**Computed maximum gap near the Fermi level and maximum shift of a host atom of point defects in crystals that contain silicon**

Listed are 12 point defects in crystals that contain silicon with their maximum gap near the Fermi level and maximum shift of a host atom, as calculated in VASP 6.6.1 with r2SCAN.

| crystal | crystal structure | defect | max. gap near the Fermi level (eV) | max. shift of a host atom (Å) |
|---|---|---|---|---|
| SiGeO4 | P-42_1m | Si-on-Ge antisite, cell of 24 atoms | 4.0 | 0.082 |
| Mg2SiO4 | spinel | Si vacancy, cell of 27 atoms | 3.3 | 0.701 |
| Si2GeSnO8 | Pm | Ge-on-Si antisite (site 2 of 2), cell of 48 atoms | 3.1 | 0.087 |
| Si5GeN8 | Cc | Si vacancy (site 4 of 5), cell of 27 atoms | 2.7 | 0.298 |
| Zr2SiGeO8 | I-4 | Ge-on-Zr antisite (site 2 of 2), cell of 24 atoms | 2.7 | 0.245 |
| Na2CdSiO4 | C222_1 | O vacancy (site 2 of 2), cell of 31 atoms | 2.7 | 0.478 |
| Si3Sn3N8 | Pm | Xe interstitial, cell of 29 atoms | 1.8 | 0.394 |
| SiC | P3m1 | O interstitial, cell of 41 atoms | 1.8 | 0.461 |
| La3AgSiS7 | P6_3 | La interstitial, cell of 25 atoms | 1.0 | 1.124 |
| Si9Ge | Cm | Li interstitial, cell of 31 atoms | 0.9 | 0.085 |
| Si3Ge3N8 | P-6 | N-on-Ge antisite, cell of 28 atoms | 0.8 | 0.340 |
| Si15Ge | Amm2 | Si interstitial, cell of 33 atoms | 0.6 | 0.139 |

At the top of the range in maximum shift of a host atom stood the La interstitial in La3AgSiS7 with 1.124 Å, and at the bottom the Si-on-Ge antisite in SiGeO4 with 0.082 Å. The data gave no sign of a clear link between maximum shift of a host atom and maximum gap near the Fermi level. Crystals that contain germanium, 7 in all, averaged 0.182 Å in maximum shift of a host atom, against 0.632 Å for the remaining ones.